### Summary of computed density, mean nearest-neighbour distance and formation energy for crystals that contain phosphorus

The table lists the density, mean nearest-neighbour distance and formation energy of 7 crystals that contain phosphorus, calculated with PET-OMat-S in UPET 0.3.1. The mean atomic mass column was determined from the composition alone and did not depend on the calculations.

| crystal | structure | mean atomic mass (u) | density (g/cm³) | mean nearest-neighbour distance (Å) | formation energy (eV/atom) |
|---|---|---|---|---|---|
| K4P3 | Cmcm | 35.62 | 1.9 | 2.857 | -0.386 |
| Na4HgP2 | R-3m | 50.64 | 3.2 | 2.714 | -0.373 |
| Al3In3Sb4P2 | Cm | 81.20 | 4.5 | 2.610 | -0.137 |
| Al7As6P | Imm2 | 47.81 | 3.4 | 2.454 | -0.499 |
| In2BSb2P | P3m1 | 85.82 | 5.4 | 2.450 | 0.211 |
| Ga5As3P2 | Cm | 63.53 | 4.7 | 2.427 | -0.361 |
| GeP2 | Pa-3 | 44.86 | 4.1 | 2.271 | 0.063 |

Of the crystals in the table, In2BSb2P had the highest formation energy (0.211 eV/atom) and Al7As6P the lowest formation energy (-0.499 eV/atom). In most cases, a higher formation energy was accompanied by a higher density. An exception was GeP2, whose formation energy of 0.063 eV/atom exceeded the -0.361 eV/atom of Ga5As3P2, while its density of 4.1 g/cm³ was lower than the 4.7 g/cm³ of Ga5As3P2.